## On the band gap and formation energy of crystals that contain strontium

In the table that follows, 9 crystals that contain strontium are listed together with their band gap and formation energy. These values were not measured but calculated, with r2SCAN in GPAW. The mean atomic mass was not a result of the calculations. It followed directly from the formula.

| crystal | structure | band gap (eV) | mean atomic mass (u) | formation energy (eV/atom) |
|---|---|---|---|---|
| Ba3SrZr2O8 | Amm2 | 3.695 | 57.86 | −3.36 |
| Sr2HfTiO6 | I4/m | 3.156 | 49.76 | −3.53 |
| Sr2ZrTiO6 | Fm-3m | 2.925 | 41.03 | −3.50 |
| Na2SrSiS4 | P-42c | 2.680 | 36.24 | −1.38 |
| Sr2TiSnO6 | Pmm2 | 2.625 | 43.78 | −2.94 |
| Sr3HfNb2O9 | P4/mmm | 0.000 | 51.41 | −3.26 |
| SrPd2Sb2 | P4/nmm | 0.000 | 108.80 | −0.83 |
| Ba7Sr | Fm-3m | 0.000 | 131.12 | 0.03 |
| Sr3CrN3 | P6_3/m | 0.000 | 50.98 | −0.96 |

The mean band gap was 2.902 eV for the 3 crystals that contain titanium and 1.062 eV for the others. Where the formation energy was higher, the band gap was mostly smaller. This did not hold for Na2SrSiS4 and Sr3HfNb2O9. The formation energy of Na2SrSiS4 was higher (−1.38 eV/atom against −3.26 eV/atom), while its band gap was larger (2.680 eV against 0.000 eV).